**Calculated surface energy and mean nearest-neighbour distance of films with (0001) faces that contain oxygen**

Collected here are the surface energy and mean nearest-neighbour distance of 15 films with (0001) faces that contain oxygen. None of the values is taken from experiment, since each was obtained in a PET-OMAD-S calculation with UPET 0.3.1.

```json
[
  {"crystal": "SiO2(0001)", "crystal structure": "P3_121", "film": "9.1 Å", "surface energy (J/m²)": 2.34, "mean nearest-neighbour distance (Å)": 1.595},
  {"crystal": "Al2O3(0001)", "crystal structure": "R-3c", "film": "4.3 Å", "surface energy (J/m²)": 1.91, "mean nearest-neighbour distance (Å)": 1.746},
  {"crystal": "GeO2(0001)", "crystal structure": "P3_121", "film": "5.8 Å", "surface energy (J/m²)": 1.71, "mean nearest-neighbour distance (Å)": 1.701},
  {"crystal": "AlCoO3(0001)", "crystal structure": "R-3", "film": "8.6 Å", "surface energy (J/m²)": 1.56, "mean nearest-neighbour distance (Å)": 1.833},
  {"crystal": "In2O3(0001)", "crystal structure": "R-3c", "film": "9.8 Å", "surface energy (J/m²)": 1.20, "mean nearest-neighbour distance (Å)": 2.083},
  {"crystal": "Ga2O3(0001)", "crystal structure": "R-3c", "film": "4.5 Å", "surface energy (J/m²)": 1.17, "mean nearest-neighbour distance (Å)": 1.827},
  {"crystal": "GaInO3(0001)", "crystal structure": "R-3", "film": "9.4 Å", "surface energy (J/m²)": 1.14, "mean nearest-neighbour distance (Å)": 1.986},
  {"crystal": "YOF(0001)", "crystal structure": "R-3m", "film": "6.3 Å", "surface energy (J/m²)": 1.11, "mean nearest-neighbour distance (Å)": 2.275},
  {"crystal": "MgTiO3(0001)", "crystal structure": "R-3", "film": "13.9 Å", "surface energy (J/m²)": 1.10, "mean nearest-neighbour distance (Å)": 1.890},
  {"crystal": "MgNiO3(0001)", "crystal structure": "R-3", "film": "4.5 Å", "surface energy (J/m²)": 1.10, "mean nearest-neighbour distance (Å)": 1.870},
  {"crystal": "Y2O3(0001)", "crystal structure": "P-3m1", "film": "5.9 Å", "surface energy (J/m²)": 0.86, "mean nearest-neighbour distance (Å)": 2.265},
  {"crystal": "SnO2(0001)", "crystal structure": "P3_121", "film": "10.4 Å", "surface energy (J/m²)": 0.63, "mean nearest-neighbour distance (Å)": 1.944},
  {"crystal": "La2O3(0001)", "crystal structure": "P-3m1", "film": "6.0 Å", "surface energy (J/m²)": 0.51, "mean nearest-neighbour distance (Å)": 2.454},
  {"crystal": "ZnSnO3(0001)", "crystal structure": "R-3", "film": "18.7 Å", "surface energy (J/m²)": 0.46, "mean nearest-neighbour distance (Å)": 2.002},
  {"crystal": "Lu2O3(0001)", "crystal structure": "P-3m1", "film": "5.7 Å", "surface energy (J/m²)": 0.37, "mean nearest-neighbour distance (Å)": 2.248}
]
```

- As a rule, though not without exceptions, the crystals with a larger mean nearest-neighbour distance are those with a lower surface energy.
- Not all crystals follow the trend, as In2O3(0001) and MgNiO3(0001) show. The mean nearest-neighbour distance is larger for In2O3(0001) (2.083 Å versus 1.870 Å), but the surface energy of In2O3(0001), 1.20 J/m², is higher than that of MgNiO3(0001), 1.10 J/m².
- The mean nearest-neighbour distance spans a range from 1.595 Å for SiO2(0001) up to 2.454 Å for La2O3(0001).